Crystals of three elements: minimum direct gaps

This brief covers 10 crystals of three elements. Their minimum direct gaps were calculated with r2SCAN+rVV10, run in VASP. The geometries used were relaxed with rev-vdW-DF2 in advance. Mean atomic masses are given for reference and follow from the formulae.

```
crystal  structure  mean atomic mass (u)  minimum direct gap (eV)
WTeSe        P-6m2                   130                    0.675
WTeSe         Imm2                   130                    1.119
WMoSe4          Cc                    99                    1.193
Ge2SeS      Pmc2_1                    64                    1.278
ZrSeS         P3m1                    67                    1.520
MgSn2O3     P4/nmm                    52                    1.846
Mg3GeO4       C2/m                    26                    2.090
BaGeBr4     P4/nmm                    88                    2.653
AlBN2         Cmm2                    16                    2.854
AlBN2         Pmmn                    16                    4.195
```

Values of minimum direct gap range from 0.675 eV for WTeSe (P-6m2) to 4.195 eV for AlBN2 (Pmmn). The mean atomic mass and the minimum direct gap broadly run in opposite directions: crystals with a higher mean atomic mass generally have a smaller minimum direct gap. BaGeBr4 and Ge2SeS run against this: BaGeBr4 has the higher mean atomic mass (88 u against 64 u), yet its minimum direct gap is larger, 2.653 eV against 1.278 eV. The 5 crystals that contain selenium have a mean minimum direct gap of 1.157 eV, against 2.728 eV for the others.